**Computed mean nearest-neighbour distance and surface energy of films with (100) faces**

The table lists the mean nearest-neighbour distance and surface energy of 10 films with (100) faces, calculated with PET-OMat-S in UPET 0.3.1.

| crystal | crystal structure | film | mean nearest-neighbour distance (Å) | surface energy (J/m²) |
|---|---|---|---|---|
| NiCu3Ag2(100) | C2/m | 11.9 Å | 2.5753 | 1.217 |
| Ti3NbN4(100) | I4/mmm | 4.3 Å | 2.0911 | 1.057 |
| Nb4CN2(100) | I-4m2 | 4.4 Å | 2.1431 | 1.589 |
| Hf2GaSi(100) | Pmn2_1 | 7.4 Å | 2.6085 | 1.908 |
| Pt2SiGe(100) | Pmn2_1 | 5.5 Å | 2.4341 | 1.181 |
| PtIrSi2(100) | Pmn2_1 | 3.5 Å | 2.3967 | 1.353 |
| TaWN2(100) | Imm2 | 4.3 Å | 2.1049 | 2.276 |
| YFeNiSi2(100) | I-4m2 | 7.7 Å | 2.3943 | 1.884 |
| GaIn2Sb3(100) | Imm2 | 9.0 Å | 2.7536 | 0.366 |
| Co4Pd3(100) | C2/m | 5.2 Å | 2.4867 | 1.891 |

Across the table, the mean nearest-neighbour distance and the surface energy vary without a clear connection. Similar mean nearest-neighbour distances, 2.0911 Å for Ti3NbN4(100) and 2.1049 Å for TaWN2(100), go with distinct surface energies, 1.057 J/m² and 2.276 J/m². At 2.276 J/m², the surface energy of TaWN2(100) is the highest in the set. GaIn2Sb3(100) has the lowest, 0.366 J/m².